Calculated values of the shear modulus, formation energy and mean nearest-neighbour distance follow for 14 crystals that contain phosphorus. The method is PBE, and the program is the unnamed code. The mean atomic mass is not a calculated result. It follows from the formula.

```
crystal         structure  mean atomic mass (u)  shear modulus (GPa)  formation energy (eV/atom)  mean nearest-neighbour distance (Å)
NbPO5              P4/nmm                 29.12                   49                       -2.47                               1.6034
Al2Ga2InP5           Imm2                 46.31                   44                       -0.46                               2.4064
AlGaAsP        I2_12_12_1                 50.65                   44                       -0.47                               2.4114
Ga2SbP             Pmc2_1                 73.05                   37                       -0.24                               2.4663
SrHgPI               Pmm2                111.52                   13                       -0.76                               2.8557
AlGa3P4             P-4m2                 45.01                   50                       -0.48                               2.3832
Al3In3SbAs3P2        P31m                 69.49                   31                       -0.31                               2.5191
Al4AsP3        I2_12_12_1                 34.47                   45                       -0.60                               2.3982
Ta3NbP4                C2                 94.96                  121                       -0.98                               2.5336
Al3Ga2InP6             Cm                 43.42                   45                       -0.49                               2.3937
Al3In3Bi3As2P          Cm                102.76                   23                       -0.12                               2.5669
CaCdPF             P4/nmm                 50.62                   22                       -1.74                               2.5493
Ga3In2P5               C2                 59.37                   42                       -0.35                               2.4253
In2AsP              P-4m2                 83.88                   28                       -0.24                               2.6151
```

The shear modulus tends to fall as the mean nearest-neighbour distance rises. An exception: Ta3NbP4, with a larger mean nearest-neighbour distance than Al2Ga2InP5 (2.5336 Å against 2.4064 Å), has a shear modulus of 121 GPa, which is higher than the 44 GPa of Al2Ga2InP5. In the table, Ta3NbP4 has the highest shear modulus, at 121 GPa, and SrHgPI has the lowest shear modulus, at 13 GPa.